# Calculation of band gap, mean nearest-neighbour distance, ionisation energy and surface energy for films with (010) faces

For 18 films with (010) faces, the band gap, mean nearest-neighbour distance, ionisation energy and surface energy were calculated with PBEsol using VASP, and the values are given below.

| crystal | crystal structure | film | band gap (eV) | mean nearest-neighbour distance (Å) | ionisation energy (eV) | surface energy (J/m²) |
|---|---|---|---|---|---|---|
| Bi2O3(010) | P2_1/c | 8.1 Å | 2.410 | 2.12 | 5.10 | 0.3 |
| GaIn2P3(010) | Imm2 | 12.1 Å | 1.129 | 2.42 | 5.08 | 0.7 |
| AlGa2N3(010) | Imm2 | 18.9 Å | 2.150 | 1.90 | 5.96 | 2.0 |
| AlGaAsP(010) | Pmc2_1 | 6.8 Å | 1.132 | 2.37 | 5.17 | 0.6 |
| AlInB2Sb4(010) | Cm | 8.1 Å | 0.311 | 2.38 | 4.69 | 0.4 |
| Li2TaNbO6(010) | Amm2 | 6.6 Å | 3.971 | 1.87 | 7.84 | 0.2 |
| CsCNO(010) | Pnma | 9.6 Å | 4.397 | 1.68 | 5.55 | 0.1 |
| MgZn2CdO4(010) | Cm | 8.3 Å | 1.311 | 1.95 | 5.74 | 1.0 |
| Sc2AlIn3N6(010) | C2/m | 14.4 Å | 0.414 | 2.15 | 3.91 | 1.9 |
| Li2ScBiS4(010) | C2/m | 5.7 Å | 0.705 | 2.47 | 4.97 | 0.9 |
| MgCd3S4(010) | P2_1/m | 7.6 Å | 0.517 | 2.51 | 5.19 | 0.7 |
| ZnCdHgTe3(010) | Imm2 | 9.0 Å | 1.121 | 2.69 | 5.07 | 0.2 |
| Ga3Sb2P(010) | Imm2 | 12.5 Å | 0.221 | 2.45 | 4.52 | 0.6 |
| HfTiO4(010) | P2_1/m | 5.8 Å | 4.106 | 1.85 | 7.60 | 0.4 |
| CsInSe3(010) | P2_1/c | 11.8 Å | 1.605 | 2.71 | 4.71 | 0.1 |
| Al2GaInN4(010) | Cm | 6.5 Å | 1.614 | 1.88 | 5.64 | 1.8 |
| Si2N2O(010) | Cmc2_1 | 8.3 Å | 2.993 | 1.65 | 6.58 | 2.2 |
| Ta2O5(010) | Cmmm | 19.5 Å | 0.893 | 1.93 | 5.63 | 0.7 |

A tendency is seen for the ionisation energy to rise with the band gap: a larger band gap mostly goes with a higher ionisation energy. One exception is given by CsInSe3(010), whose band gap (1.605 eV) is larger than that of MgCd3S4(010) (0.517 eV) while its ionisation energy (4.71 eV) is lower than that of MgCd3S4(010) (5.19 eV).

A further exception is found for Bi2O3(010) and MgZn2CdO4(010): the band gap of Bi2O3(010) is larger (2.410 eV against 1.311 eV), yet its ionisation energy is lower (5.10 eV against 5.74 eV). The 7 crystals that contain oxygen have a mean band gap of 2.869 eV. For the others, the mean is 0.993 eV.